### Computed defect formation energy, maximum shift of a host atom and outward shift of the neighbours for platinum vacancies

For 16 platinum vacancies, the defect formation energy, maximum shift of a host atom and outward shift of the neighbours were calculated with PBE+D3(BJ) using VASP, and the results are collected below.

| crystal | crystal structure | defect | defect formation energy (eV) | max. shift of a host atom (Å) | mean outward shift of neighbours (Å) |
|---|---|---|---|---|---|
| PtSnSe3S | P3m1 | Pt vacancy, cell of 23 atoms | 3.225 | 0.36 | -0.19 |
| TiPtSe4 | P-3m1 | Pt vacancy, cell of 23 atoms | 3.150 | 0.51 | -0.18 |
| HfPt2Se6 | P-3m1 | Pt vacancy, cell of 35 atoms | 3.184 | 0.72 | -0.15 |
| PtSn2S6 | P-3m1 | Pt vacancy, cell of 35 atoms | 3.769 | 0.82 | -0.15 |
| TiPt2Se6 | P-3m1 | Pt vacancy, cell of 35 atoms | 3.107 | 0.50 | -0.13 |
| PtSnSe2S2 | P3m1 | Pt vacancy, cell of 23 atoms | 3.317 | 0.83 | -0.10 |
| Pt2TeS3 | P3m1 | Pt vacancy (next to 3 S and 3 Te), cell of 23 atoms | 2.204 | 0.43 | -0.09 |
| Pt5Se6S4 | Cm | Pt vacancy (site 1 of 5), cell of 29 atoms | 3.007 | 0.44 | -0.07 |
| TaPt3Se7S | P3m1 | Pt vacancy (site 3 of 3), cell of 35 atoms | 3.022 | 0.14 | -0.01 |
| Pt3Te2Se4 | P-3m1 | Pt vacancy (next to 3 Se and 3 Te), cell of 35 atoms | 2.029 | 0.21 | 0.02 |
| HfPtS4 | C2/m | Pt vacancy, cell of 35 atoms | 3.968 | 0.35 | 0.08 |
| PtSe2 | CdI2 type | Pt vacancy, cell of 26 atoms | 2.207 | 0.32 | 0.09 |
| Pt4Se5S3 | P3m1 | Pt vacancy (site 2 of 4), cell of 35 atoms | 3.075 | 0.21 | 0.10 |
| Pt2TeSe2S | Pm | Pt vacancy (next to 2 S, 3 Se and 1 Te), cell of 23 atoms | 1.879 | 0.34 | 0.10 |
| Pt3Te2Se3S | P3m1 | Pt vacancy (next to 6 Se), cell of 35 atoms | 2.770 | 0.18 | 0.13 |
| PtIrO4 | P-3m1 | Pt vacancy, cell of 23 atoms | 3.682 | 0.19 | 0.17 |

Of all entries, the Pt vacancy in PtSnSe2S2 has the largest maximum shift of a host atom, at 0.83 Å, and the Pt vacancy in TaPt3Se7S the smallest maximum shift of a host atom, at 0.14 Å. Across the table, a larger outward shift of the neighbours generally occurs with a smaller maximum shift of a host atom.

The trend does not hold for the Pt vacancy in PtSnSe2S2 and the Pt vacancy in PtSnSe3S, among others: the Pt vacancy in PtSnSe2S2 has the larger outward shift of the neighbours of the two (-0.10 Å against -0.19 Å) but a larger maximum shift of a host atom (0.83 Å against 0.36 Å). For the 3 crystals that contain tin, the mean maximum shift of a host atom comes to 0.67 Å. The other crystals average 0.35 Å. Each defect is neutral, and its energy assumes that atoms are exchanged with the pure elements.